The table lists the mean nearest-neighbour distance and density of 13 crystals of space group C2/m, calculated with PBE in VASP. The formula, not the calculation, gives the mean atomic mass.

| crystal | mean nearest-neighbour distance (Å) | density (g/cm³) | mean atomic mass (u) |
|---|---|---|---|
| K8NbGaO8 | 2.2435 | 2.6 | 33.52 |
| PtMoPb2Cl12 | 2.4267 | 3.7 | 70.68 |
| Li3Al2GaO6 | 1.9823 | 3.9 | 20.04 |
| CsRbSc2Se4 | 2.9380 | 4.5 | 78.02 |
| CuAgO2 | 1.9433 | 6.5 | 50.85 |
| AlGa6N7 | 2.1000 | 6.7 | 38.81 |
| Hf3NbO8 | 2.0710 | 8.3 | 63.03 |
| IrTe2 | 2.6566 | 10.0 | 149.14 |
| Hf2Ru5N7 | 2.1187 | 11.1 | 68.60 |
| ZrHf3C2N2 | 2.2825 | 11.5 | 84.84 |
| HfWMo2N4 | 2.1950 | 12.0 | 76.28 |
| HfTaMoC3 | 2.2295 | 12.0 | 81.90 |
| In2Au3Bi | 2.9434 | 12.1 | 171.59 |

The largest mean nearest-neighbour distance belongs to In2Au3Bi (2.9434 Å), the smallest mean nearest-neighbour distance to CuAgO2 (1.9433 Å). A higher mean atomic mass tends to go with a larger mean nearest-neighbour distance. Hf3NbO8 and K8NbGaO8 run against the tendency. Hf3NbO8 has the higher mean atomic mass, 63.03 u against 33.52 u, yet the smaller mean nearest-neighbour distance, 2.0710 Å against 2.2435 Å.

Compared with measurement, PBE usually gives slightly larger volumes and hence slightly lower densities.